Crystals that contain lead and their minimum direct gaps

I ran PBEsol calculations in GPAW with local orbitals for 8 crystals that contain lead. The table gives their minimum direct gaps. I took structures that had already been relaxed with r2SCAN. The mean atomic mass column comes straight from the formula, not from any calculation.

<table>
<tr><th>crystal</th><th>structure</th><th>mean atomic mass (u)</th><th>minimum direct gap (eV)</th></tr>
<tr><td>PbTiO3</td><td>I4/m</td><td>60.61</td><td>2.18</td></tr>
<tr><td>ZnPbS2</td><td>P3m1</td><td>84.17</td><td>1.59</td></tr>
<tr><td>CdPbS2</td><td>P3m1</td><td>95.93</td><td>1.81</td></tr>
<tr><td>TlPbBr3</td><td>Pnma</td><td>130.26</td><td>2.68</td></tr>
<tr><td>Pb3Se2S</td><td>P-3m1</td><td>135.27</td><td>0.34</td></tr>
<tr><td>SnPb2Te2Se</td><td>P-3m1</td><td>144.55</td><td>0.38</td></tr>
<tr><td>Pb8TeSe7</td><td>C2/m</td><td>146.12</td><td>0.30</td></tr>
<tr><td>Pb2TeSe</td><td>Cm</td><td>155.24</td><td>0.66</td></tr>
</table>

Minimum direct gap and mean atomic mass mostly move in opposite directions. Where the minimum direct gap is larger, the mean atomic mass is usually lower. Against this, TlPbBr3 has a larger minimum direct gap than ZnPbS2 (2.68 eV against 1.59 eV). Its mean atomic mass, 130.26 u, is higher than that of ZnPbS2, 84.17 u. Averaged over the 4 crystals that contain selenium, the minimum direct gap is 0.42 eV. For the rest it is 2.06 eV.